Crystals of space group P2_1/c, calculated density and volume per atom

The table lists density and volume per atom for 12 crystals of space group P2_1/c, calculated with SevenNet-0+D3(BJ) in SevenNet. Mean atomic masses follow from the formulas, not from the calculations.

| crystal | mean atomic mass (u) | density (g/cm³) | volume per atom (Å³) |
|---|---|---|---|
| TaNO | 70.32 | 10.9 | 10.739 |
| HfTiPb2O6 | 73.68 | 9.4 | 13.060 |
| TiSnPb2O6 | 67.70 | 8.7 | 12.961 |
| Ba2Bi2O5 | 85.85 | 7.6 | 18.782 |
| YTaO4 | 55.64 | 7.0 | 13.265 |
| GeSnO4 | 42.56 | 6.5 | 10.900 |
| ZnSnN2 | 53.03 | 6.2 | 14.286 |
| CaLa2ZrO6 | 50.51 | 5.8 | 14.501 |
| BiBr3 | 112.17 | 5.4 | 34.689 |
| SiGeO4 | 27.45 | 5.2 | 8.686 |
| LaScAl2O6 | 33.38 | 4.5 | 12.218 |
| ZnP2 | 42.44 | 3.7 | 19.054 |

A higher mean atomic mass tends to go with a higher density, with some exceptions. BiBr3 is an exception: its mean atomic mass is higher than that of TiSnPb2O6 (112.17 u against 67.70 u), yet its density is lower (5.4 g/cm³ against 8.7 g/cm³). BiBr3 has heavier atoms yet is less dense than TiSnPb2O6, because they take up more room: 34.689 Å³ per atom against 12.961 Å³. The 9 crystals that contain oxygen have a mean density of 7.3 g/cm³, the others one of 5.1 g/cm³.